Calculated band gap and ionisation energy of films that contain copper

Listed below are 9 films that contain copper with their band gap and ionisation energy. These are calculated values, obtained with HSE06 in the unnamed code. The calculations used crystal structures that had previously been relaxed with r2SCAN.

```
crystal           crystal structure    film  band gap (eV)  ionisation energy (eV)
CuPbAsO4(001)                   P-1  15.0 Å          2.855                     7.2
CuSiAsS(11-20)                  R3m   7.5 Å          1.248                     5.8
CuSbS2(100)                    Pnma   9.0 Å          1.046                     5.6
CuGeAsSe(11-20)                 R3m   7.9 Å          0.908                     5.5
Cu2GeS3(010)                   Imm2  11.0 Å          0.752                     5.3
In2CuAsSe2(100)               I-4m2   8.4 Å          0.801                     5.2
ScGaCu2O4(11-20)              P-3m1   4.6 Å          2.143                     4.9
ScInCu2O4(11-20)              P-3m1   4.9 Å          1.635                     4.9
SrCaCu2P2(11-20)              P-3m1   4.0 Å          1.562                     3.9
```

In this table, the ionisation energy and the band gap do not appear to be related in any clear way. Of the crystals in the table, 4 contain arsenic. Their mean ionisation energy is 5.9 eV, while that of the others is 4.9 eV.